### Calculated gap between filled and empty levels and maximum shift of a host atom for point defects in crystals that contain zirconium

Using VASP at the PBEsol level, we computed the gap between filled and empty levels and maximum shift of a host atom of 9 point defects in crystals that contain zirconium. The table collects these results.

| crystal | crystal structure | defect | gap between filled and empty levels (eV) | max. shift of a host atom (Å) |
|---|---|---|---|---|
| Zr3N4 | I-43d | Li interstitial, cell of 29 atoms | 0.00 | 0.27 |
| Zr3Si3N8 | R3 | O interstitial, cell of 29 atoms | 2.55 | 0.78 |
| ZrO2 | Ccce | Kr interstitial, +2% biaxial strain in the (110) plane, cell of 25 atoms | 3.31 | 1.97 |
| Zr3HfO8 | I-42m | Zr interstitial, cell of 25 atoms | 0.65 | 0.23 |
| ZrSiTe | P4/nmm | Si vacancy, cell of 23 atoms | 0.00 | 0.08 |
| ZrHf2TiO8 | I-42m | Ti-on-Hf antisite, cell of 24 atoms | 3.12 | 0.25 |
| ZrMnO3 | R3c | Zr-on-Mn antisite, cell of 40 atoms | 0.00 | 0.07 |
| ZrHf3O8 | Pmmm | Zr-on-Hf antisite (site 3 of 3), cell of 24 atoms | 3.62 | 0.02 |
| ZrHfTiGeO8 | I-4 | F interstitial, cell of 25 atoms | 0.10 | 0.52 |

Knowing the maximum shift of a host atom of a crystal here tells us little about its gap between filled and empty levels. No crystal in the table exceeds the Kr interstitial in ZrO2 in maximum shift of a host atom (1.97 Å), and none falls below the Zr-on-Hf antisite in ZrHf3O8 (0.02 Å).